Calculations with PBEsol, carried out in VASP, yielded the volume per atom, formation energy and density of the 15 crystals that contain gallium shown in the table. No calculation is involved in the mean atomic mass, which is given by the formula of each crystal.

| crystal | structure | mean atomic mass (u) | volume per atom (Å³) | formation energy (eV/atom) | density (g/cm³) |
|---|---|---|---|---|---|
| Ta3Nb3GaPt | R3 | 136 | 16.873 | -0.30 | 13.364 |
| GaHg2 | P-62m | 157 | 21.945 | 0.05 | 11.878 |
| ScHfGa4 | Pmmm | 84 | 16.823 | -0.50 | 8.264 |
| GaInN2 | Pmmn | 53 | 12.895 | -0.11 | 6.843 |
| Zr2GaTlO6 | Amm2 | 55 | 14.256 | -2.42 | 6.436 |
| Ga3In2SbAs3N3 | P31m | 69 | 18.515 | -0.04 | 6.184 |
| Li2GaNi3 | R-3m | 43 | 12.639 | -0.20 | 5.686 |
| YZnGaO4 | R3m | 41 | 12.253 | -2.43 | 5.576 |
| YAl2GaN4 | Pmmm | 34 | 10.329 | -0.96 | 5.398 |
| Ga3InAs4 | Cm | 78 | 24.033 | -0.26 | 5.387 |
| Ga2InSbP2 | Imm2 | 73 | 24.271 | -0.20 | 4.994 |
| Li3AlGaInO6 | Cm | 27 | 9.336 | -2.20 | 4.867 |
| Al3GaSb3As | R3m | 74 | 27.493 | -0.16 | 4.461 |
| ScAl4Ga3N8 | Pm | 30 | 11.249 | -1.18 | 4.374 |
| Al2Ga6AsP7 | P3m1 | 48 | 20.473 | -0.42 | 3.873 |

The volume per atom ranges from 9.336 Å³ for Li3AlGaInO6 to 27.493 Å³ for Al3GaSb3As. A general tendency is observed for the mean atomic mass and the volume per atom to rise together. One departure is seen for Ta3Nb3GaPt, whose mean atomic mass of 136 u is higher than the 73 u of Ga2InSbP2, while its volume per atom of 16.873 Å³ is smaller than the 24.271 Å³ of Ga2InSbP2. GaHg2 and Al3GaSb3As constitute a further case that runs counter to the tendency. The mean atomic mass is higher for GaHg2, at 157 u versus 74 u, whereas the volume per atom is smaller for GaHg2 (21.945 Å³) than for Al3GaSb3As (27.493 Å³). The 3 crystals that contain antimony have a mean volume per atom of 23.426 Å³, against 15.259 Å³ for the remaining ones.